### Computed surface energy and mean nearest-neighbour distance of films with (001) faces

The table lists surface energy and mean nearest-neighbour distance for 11 films with (001) faces. All values were calculated with PET-MAD-S 1.6 in UPET.

```
crystal	crystal structure	film	surface energy (J/m²)	mean nearest-neighbour distance (Å)
NaTl(001)	Fd-3m	3.7 Å	0.38	3.129
TaNO(001)	C2/m	19.3 Å	1.22	1.938
In(001)	fcc	14.4 Å	0.38	3.313
ZrHf2C3(001)	Immm	9.9 Å	3.77	2.227
TiSi2(001)	Cmcm	8.8 Å	1.88	2.468
TiSiGe(001)	C2/c	10.8 Å	1.67	2.520
MgCuAs(001)	P4/nmm	18.7 Å	0.72	2.601
SnTe(001)	rock salt	12.6 Å	0.16	2.955
RhRu2(001)	C2/c	8.5 Å	2.66	2.576
Ti3Sn(001)	Cmcm	9.4 Å	1.69	2.814
AgAu2Sn(001)	Cmcm	9.9 Å	0.56	2.867
```

On the whole, mean nearest-neighbour distance runs against surface energy: where the surface energy is higher, the mean nearest-neighbour distance tends to be smaller. RhRu2(001) and TaNO(001) go against this: RhRu2(001) has the higher surface energy of the two (2.66 J/m² against 1.22 J/m²), yet its mean nearest-neighbour distance is larger, 2.576 Å against 1.938 Å. ZrHf2C3(001) and SnTe(001) mark the two ends of the range in surface energy, with 3.77 J/m² and 0.16 J/m².